## Table: band gaps of crystals that contain nitrogen

Using GPAW 26.7.0 at the TASK level, we calculated the band gaps of 18 crystals that contain nitrogen. The values are listed below. Each crystal structure was first relaxed with PBEsol, and the calculations were then performed on the relaxed structures. The mean atomic mass is not a result of the calculations. It follows directly from the chemical formula.

| crystal | structure | mean atomic mass (u) | band gap (eV) |
|---|---|---|---|
| PtAsN | P2_13 | 95 | 1.0 |
| PtN2 | Pa-3 | 74 | 1.6 |
| HfZnN2 | I4_1/amd | 68 | 1.8 |
| YInN2 | R-3m | 58 | 2.8 |
| GaInN2 | P-4m2 | 53 | 1.2 |
| MgSiSbN | P3m1 | 47 | 1.2 |
| ZnGeN2 | R3m | 42 | 0.0 |
| SiGeSnN4 | I2_12_12_1 | 39 | 2.8 |
| Al2InN3 | Cc | 35 | 3.1 |
| Al3InN4 | P3m1 | 31 | 2.4 |
| YScBN3 | Imm2 | 31 | 1.4 |
| HfSi5N8 | I-4 | 31 | 4.8 |
| ScN | P6_3/mmc | 29 | 1.2 |
| Si5SnN8 | I-4 | 27 | 4.6 |
| ZrSi5N8 | I-4 | 25 | 4.6 |
| Si5GeN8 | I-4 | 23 | 5.0 |
| AlB3N4 | P6_3mc | 14 | 6.2 |
| Mg3H3N | Pm-3m | 13 | 4.7 |

AlB3N4 has the largest band gap in the table, at 6.2 eV, whereas the smallest band gap belongs to ZnGeN2, at 0.0 eV. Crystals with a larger band gap tend to have a lower mean atomic mass, although the trend is not perfect. Compare YInN2 with ScN: YInN2 has the larger band gap (2.8 eV against 1.2 eV) but the higher mean atomic mass (58 u against 29 u). Some of the crystals considered here are hypothetical, and calculations of this sort do not reveal which of them could be made.